### Computed maximum zone-centre phonon frequency without LO shift and minimum optical phonon frequency for crystals of three elements

Using PET-OMAD-S in UPET, we calculated the maximum zone-centre phonon frequency without LO shift and minimum optical phonon frequency of 7 crystals of three elements, and the results are listed below. For mean atomic mass, the formula is all that is needed, so this column is not a calculated property.

| crystal | structure | max. phonon at Γ, no LO shift (cm⁻¹) | mean atomic mass (u) | min. optical phonon at Γ (cm⁻¹) |
|---|---|---|---|---|
| Si2PbN4 | Cc | 995.0 | 45.63 | 68.87 |
| GeSnO4 | P-4m2 | 769.8 | 42.56 | 87.61 |
| LiInS2 | I-42d | 375.8 | 46.47 | 82.32 |
| SrAuSi3 | I4mm | 370.7 | 73.77 | 99.48 |
| AlPt5P | P4/mmm | 358.1 | 147.62 | 66.66 |
| PtWMo2 | P4/mmm | 220.8 | 142.71 | 123.67 |
| HgZnTe2 | P3m1 | 171.5 | 130.29 | 24.40 |

- In most cases, the crystals with a higher mean atomic mass show a lower maximum zone-centre phonon frequency without LO shift.
- Counterexample: AlPt5P, mean atomic mass 147.62 u, maximum zone-centre phonon frequency without LO shift 358.1 cm⁻¹, against HgZnTe2, mean atomic mass 130.29 u, maximum zone-centre phonon frequency without LO shift 171.5 cm⁻¹. The mean atomic mass is higher for AlPt5P, the maximum zone-centre phonon frequency without LO shift higher.
- Of all entries, Si2PbN4 has the highest maximum zone-centre phonon frequency without LO shift at 995.0 cm⁻¹, and HgZnTe2 has the lowest maximum zone-centre phonon frequency without LO shift at 171.5 cm⁻¹.